### Distance to the site's neighbours and change in volume per atom for a set of point defects in crystals that contain phosphorus

For 12 point defects in crystals that contain phosphorus, the distance to the site's neighbours and change in volume per atom were calculated with SevenNet-l3i5, using SevenNet 0.13.0, and are given below.

| crystal | crystal structure | defect | mean distance to neighbours (Å) | change in volume (%) |
|---|---|---|---|---|
| GaInAsP | Cm | 12.5% Te | 2.745 | 1.698 |
| Li3P | P6_3/mmc | 25% Ge, +2% biaxial strain in the (0001) plane | 2.698 | 1.761 |
| ZnP2 | P2_1/c | 6.25% Ag | 2.490 | 0.663 |
| Nb3AsP2 | C2 | 8.33% Si | 2.604 | 0.434 |
| LiFeP | P4/nmm | 25% Cd | 2.845 | 3.703 |
| BaCuSi2P3 | P2_1/m | Ag-doped, cell of 42 atoms | 2.540 | 0.863 |
| Ga2In2Sb3P | R3m | 25% Pb | 2.851 | 5.718 |
| AlIn2P3 | P-3m1 | Ga-doped, cell of 24 atoms | 2.599 | 0.251 |
| Ga2AsP | P-4m2 | 5% Hg | 2.579 | 1.099 |
| AlP | zinc blende | In-doped, cell of 32 atoms | 2.547 | 1.513 |
| Ga6SbAs3P2 | P3m1 | Sn-doped, cell of 36 atoms | 2.645 | 1.411 |
| In4AsP3 | Cm | Cd-doped, cell of 32 atoms | 2.602 | -0.258 |

Of the crystals in the table, Ga2In2Sb3P with 25% Pb had the largest distance to the site's neighbours, at 2.851 Å, and ZnP2 with 6.25% Ag the smallest, at 2.490 Å. In most cases, a larger change in volume per atom went with a larger distance to the site's neighbours. One counterexample was Ag-doped BaCuSi2P3, whose change in volume per atom of 0.863 % was larger than that of Cd-doped In4AsP3, at -0.258 %. Its distance to the site's neighbours, 2.540 Å, was nevertheless smaller than the 2.602 Å found for Cd-doped In4AsP3.